## Calculated band gap and density of crystals that contain selenium

For 8 crystals that contain selenium, the band gap and density were computed with PBE, using Quantum ESPRESSO. The results are given in the table. The mean atomic mass is included for reference. It is fixed by the formula, not computed.

```json
[
  {"crystal": "ZnHg6Te6Se", "structure": "R3m", "band gap (eV)": 0.00, "density (g/cm³)": 7.2, "mean atomic mass (u)": 151.0},
  {"crystal": "BeAu4Se6", "structure": "R-3m", "band gap (eV)": 0.00, "density (g/cm³)": 7.1, "mean atomic mass (u)": 115.5},
  {"crystal": "Zn7Te6Se", "structure": "R-3m", "band gap (eV)": 0.00, "density (g/cm³)": 6.6, "mean atomic mass (u)": 93.0},
  {"crystal": "FeSeS", "structure": "Pmn2_1", "band gap (eV)": 0.54, "density (g/cm³)": 6.1, "mean atomic mass (u)": 55.6},
  {"crystal": "GeSe", "structure": "R3m", "band gap (eV)": 0.49, "density (g/cm³)": 5.3, "mean atomic mass (u)": 75.8},
  {"crystal": "TiCdSeC", "structure": "Pmm2", "band gap (eV)": 0.00, "density (g/cm³)": 5.2, "mean atomic mass (u)": 62.8},
  {"crystal": "Be2Cd2TeSe3", "structure": "Pmm2", "band gap (eV)": 0.80, "density (g/cm³)": 5.2, "mean atomic mass (u)": 75.9},
  {"crystal": "AlH3Se3", "structure": "P2_12_12_1", "band gap (eV)": 1.64, "density (g/cm³)": 3.7, "mean atomic mass (u)": 38.1}
]
```

ZnHg6Te6Se has the highest density in the table (7.2 g/cm³), and AlH3Se3 the lowest (3.7 g/cm³). The mean atomic mass and the density tend to go together in this table: a higher mean atomic mass usually comes with a higher density. Be2Cd2TeSe3 and FeSeS go against this trend. Be2Cd2TeSe3 has the higher mean atomic mass of the two (75.9 u against 55.6 u), yet its density (5.2 g/cm³) is lower than that of FeSeS (6.1 g/cm³). Even though its atoms are heavier, Be2Cd2TeSe3 ends up less dense than FeSeS. The reason is that each atom in Be2Cd2TeSe3 takes up more room, 24.424 Å³ compared with 15.086 Å³.

With PBE, calculated band gaps tend to be smaller than measured ones, so the values here should be read with that in mind.